### Calculated distance to the site's neighbours, maximum gap near the Fermi level and change in volume per atom of point defects in crystals that contain cadmium

Calculated values of distance to the site's neighbours, maximum gap near the Fermi level and change in volume per atom are reported here for 11 point defects in crystals that contain cadmium. They were obtained with VASP 6.6.1 at the PBEsol level.

| crystal | crystal structure | defect | mean distance to neighbours (Å) | max. gap near the Fermi level (eV) | change in volume (%) |
|---|---|---|---|---|---|
| Zn3CdO4 | Pm | Mg-doped, cell of 32 atoms | 1.9618 | 0.4 | 0.02 |
| ZrCdO3 | R3c | Nb-doped, cell of 30 atoms | 2.0125 | 2.4 | −0.80 |
| MgZn2CdO4 | Pm | 25% N | 2.0501 | 0.2 | 0.32 |
| Cd3HgS4 | P-43m | Zn-doped, cell of 32 atoms | 2.3461 | 0.7 | −1.75 |
| Cd3Te2Se | Imm2 | 10% Sb | 2.7344 | 0.3 | −0.30 |
| Cd6SeS5 | Cm | Te-doped, cell of 24 atoms | 2.7537 | 0.8 | 2.76 |
| MgCd2Te3 | Imm2 | Ga-doped, cell of 30 atoms | 2.7555 | 0.8 | 0.20 |
| CdS | wurtzite | Cl-doped, cell of 36 atoms | 2.7633 | 1.0 | 1.71 |
| Cd4Te3Se | R3m | 6.25% In | 2.8031 | 0.2 | 1.16 |
| Cd2TeSe | Pmn2_1 | 12.5% I | 3.0212 | 0.4 | 1.35 |
| CdTe | zinc blende | Sr-doped, cell of 32 atoms | 3.1356 | 0.7 | 2.48 |

There is a broad tendency for the change in volume per atom to increase with the distance to the site's neighbours: entries with a larger distance to the site's neighbours mostly show a larger change in volume per atom. A comparison of Zn-doped Cd3HgS4 and Mg-doped Zn3CdO4 runs against this tendency. Zn-doped Cd3HgS4 has the larger distance to the site's neighbours of the two (2.3461 Å against 1.9618 Å), while its change in volume per atom (−1.75 %) is smaller than that of Mg-doped Zn3CdO4 (0.02 %). The values of change in volume per atom span the interval between −1.75 %, for Zn-doped Cd3HgS4, and 2.76 %, for Te-doped Cd6SeS5. Te-doped Cd6SeS5 and Ga-doped MgCd2Te3 have almost the same distance to the site's neighbours (2.7537 Å and 2.7555 Å) but clearly different values of change in volume per atom (2.76 % and 0.20 %).